Using VASP and r2SCAN+rVV10, we calculated the work function and density of states near the Fermi level of 13 films that contain copper, and the table that follows lists them for each crystal. All calculations start from structures that were relaxed with r2SCAN in a previous step.

\begin{tabular}{lrrrr}
\hline
crystal & crystal structure & film & work function (eV) & DOS within 0.2 eV of the Fermi level (states/eV per atom) \\
\hline
TiCu2(001) & Cmcm & 10.9 Å & 4.688 & 0.6 \\
Al4CuRu(100) & I422 & 11.9 Å & 4.322 & 0.4 \\
NiCu5(100) & C2/m & 8.2 Å & 4.930 & 0.4 \\
NiCuSb2(11-20) & P-3m1 & 8.1 Å & 4.648 & 0.4 \\
Ni2Cu5(001) & C2/m & 14.9 Å & 4.737 & 0.6 \\
MgAl2Cu(001) & Cmcm & 14.1 Å & 4.403 & 0.3 \\
Cu3Ag(111) & Cu3Au type & 8.6 Å & 4.785 & 0.3 \\
NiCu2Ag(100) & I-4m2 & 7.4 Å & 4.635 & 0.6 \\
ZnCuTe2(11-20) & P3m1 & 8.3 Å & 5.452 & 0.5 \\
CuIr(11-20) & R-3m & 8.0 Å & 4.678 & 1.1 \\
Cu2Sn3(0001) & P6\_3/mmc & 6.3 Å & 4.206 & 0.6 \\
Cu3Sn(100) & Pmmn & 8.5 Å & 4.735 & 0.3 \\
Al3Cu(111) & Cu3Au type & 9.0 Å & 4.055 & 0.4 \\
\hline
\end{tabular}

For this set of crystals, the density of states near the Fermi level neither rises nor falls in any recognisable way with the work function. The work function is largest for ZnCuTe2(11-20), at 5.452 eV, and smallest for Al3Cu(111), at 4.055 eV.